**Calculated density and mean nearest-neighbour distance, crystals that contain titanium**

This data set holds 9 crystals that contain titanium with their density and mean nearest-neighbour distance, all calculated with r2SCAN using VASP 6.6.1.

```json
[
  {"crystal": "TiTa2W3", "structure": "P2/m", "density (g/cm³)": 16.0, "mean nearest-neighbour distance (Å)": 2.76},
  {"crystal": "Ti2VWSi4", "structure": "Pmmm", "density (g/cm³)": 6.5, "mean nearest-neighbour distance (Å)": 2.51},
  {"crystal": "ZrTi2NbSi8", "structure": "Pmm2", "density (g/cm³)": 4.7, "mean nearest-neighbour distance (Å)": 2.52},
  {"crystal": "HfTi5N6", "structure": "P-6m2", "density (g/cm³)": 7.0, "mean nearest-neighbour distance (Å)": 2.14},
  {"crystal": "Sc3Ti2N3O4", "structure": "I-4m2", "density (g/cm³)": 4.1, "mean nearest-neighbour distance (Å)": 1.98},
  {"crystal": "K2TiF6", "structure": "P-3m1", "density (g/cm³)": 3.1, "mean nearest-neighbour distance (Å)": 2.08},
  {"crystal": "LiTi2O4", "structure": "spinel", "density (g/cm³)": 3.7, "mean nearest-neighbour distance (Å)": 2.00},
  {"crystal": "Hf3TiS4", "structure": "Fmm2", "density (g/cm³)": 8.9, "mean nearest-neighbour distance (Å)": 2.56},
  {"crystal": "Ti3V5Cr16", "structure": "P-43m", "density (g/cm³)": 6.8, "mean nearest-neighbour distance (Å)": 2.50}
]
```

A larger mean nearest-neighbour distance tended to go with a higher density in this table. ZrTi2NbSi8 and HfTi5N6 did not fit this. The mean nearest-neighbour distance of ZrTi2NbSi8 was larger (2.52 Å against 2.14 Å), but its density, 4.7 g/cm³, was lower than the 7.0 g/cm³ of HfTi5N6. K2TiF6 compared with Sc3Ti2N3O4 is an exception too. Although the mean nearest-neighbour distance of K2TiF6 is larger (2.08 Å against 1.98 Å), its density is lower: 3.1 g/cm³ against 4.1 g/cm³. The mean nearest-neighbour distance ranged from 1.98 Å for Sc3Ti2N3O4 to 2.76 Å for TiTa2W3.